Calculated maximum zone-centre phonon frequency without LO shift, linear thermal expansion coefficient at 300 K and heat capacity at 300 K of crystals that contain aluminium

You'll find 13 crystals that contain aluminium listed below together with their maximum zone-centre phonon frequency without LO shift, linear thermal expansion coefficient at 300 K and heat capacity at 300 K, each calculated with PET-OMAD-S using UPET.

```
crystal       structure  max. phonon at Γ, no LO shift (cm⁻¹)  linear thermal expansion at 300 K (×10⁻⁶/K)  isobaric heat capacity at 300 K (J/(K·mol of atoms))
AlCuAg     half-Heusler                                242.67                                           15                                                 24.11
Al3W2            I4/mmm                                360.63                                            8                                                 22.61
Al3Ni2            P-3m1                                375.00                                           11                                                 22.31
Al2GaSb2P            Cm                                399.89                                            4                                                 22.60
GaAlN2             R-3m                                665.45                                            8                                                 18.51
Sc2AlN3           P-3m1                                698.52                                            7                                                 18.54
AlMoB              Cmcm                                753.42                                            7                                                 19.44
AlF3               R-3c                                686.35                                           23                                                 19.15
GaAlP2            I-42d                                431.14                                            3                                                 21.37
GaAl3N4              Pm                                717.28                                            3                                                 16.06
AlIn2N3            P3m1                                729.42                                            4                                                 18.57
Al2GaN3           P-3m1                                763.51                                            7                                                 17.82
GaAlAs2            P3m1                                348.26                                            3                                                 22.78
```

The maximum zone-centre phonon frequency without LO shift ranges from 242.67 cm⁻¹ for AlCuAg up to 763.51 cm⁻¹ for Al2GaN3. In most cases a higher maximum zone-centre phonon frequency without LO shift goes with a lower heat capacity at 300 K, although there are exceptions.

AlMoB has a higher maximum zone-centre phonon frequency without LO shift than GaAlN2 (753.42 cm⁻¹ against 665.45 cm⁻¹), but its heat capacity at 300 K, 19.44 J/(K·mol of atoms), is higher than that of GaAlN2, 18.51 J/(K·mol of atoms). If you take the 5 crystals that contain nitrogen, their mean maximum zone-centre phonon frequency without LO shift comes to 714.84 cm⁻¹, against 449.67 cm⁻¹ for the remainder.